We calculated the volume per atom and density of states near the Fermi level of 9 crystals of space group I4/m with PBEsol, using GPAW 26.7.0, and collected the results in the table below. The mean atomic mass is set by the formula alone, not by the calculations.

```
crystal     volume per atom (Å³)  mean atomic mass (u)  DOS within 0.2 eV of the Fermi level (states/eV per atom)
Li4GaH4                     9.67                    11                                                      0.095
Li4InH4                    10.43                    16                                                      0.103
Ba2CdTeS6                  25.66                    71                                                      0.182
Ba2NbSnO6                  14.65                    58                                                      0.185
Li4BiH4                    10.85                    27                                                      0.200
Li4TiH4                     9.86                     9                                                      0.333
Ba2CuMoSe6                 25.39                    91                                                      0.457
Ti5Te4                     20.55                    83                                                      0.736
NbNi4                      11.63                    66                                                      1.116
```

On the whole, the mean atomic mass and the volume per atom rise together, though not in every case. Li4GaH4 and Li4TiH4 go against this. Li4GaH4 has the higher mean atomic mass (11 u against 9 u), yet its volume per atom is smaller (9.67 Å³ against 9.86 Å³).